For 7 crystals that contain arsenic, the bulk modulus, Young's modulus and density were calculated with PBE using VASP 6.6.1, and the table gives the results.

| crystal | bulk modulus (GPa) | Young's modulus (GPa) | density (g/cm³) |
|---|---|---|---|
| TaAs (NiAs type) | 172 | 253.9 | 12.11 |
| Ti4Co4SbAs3 (P-43m) | 155 | 214.3 | 7.00 |
| Al2GaAsN2 (Imm2) | 124 | 167.5 | 4.45 |
| AlBSbAs (R3m) | 77 | 129.2 | 4.51 |
| Ga4AsP3 (P-43m) | 72 | 118.8 | 4.31 |
| ScSn3As4 (Pm-3m) | 70 | 98.8 | 6.14 |
| Al3In2As3P2 (R3m) | 64 | 89.8 | 4.02 |

At 12.11 g/cm³, the density of TaAs is the highest in the set, and at 4.02 g/cm³, that of Al3In2As3P2 is the lowest. The density and the bulk modulus mostly rise together across the table.

ScSn3As4 and Al2GaAsN2 run against this tendency: ScSn3As4 has the higher density (6.14 g/cm³ against 4.45 g/cm³), yet its bulk modulus is lower, 70 GPa against 124 GPa. Al2GaAsN2 and AlBSbAs match closely in density (4.45 g/cm³, 4.51 g/cm³) yet not in bulk modulus (124 GPa, 77 GPa). A mean density of 4.33 g/cm³ holds for the 3 crystals that contain aluminium. The remaining ones average 7.39 g/cm³. Calculations of this kind do not show whether all of these crystals can be made. Some exist only on paper.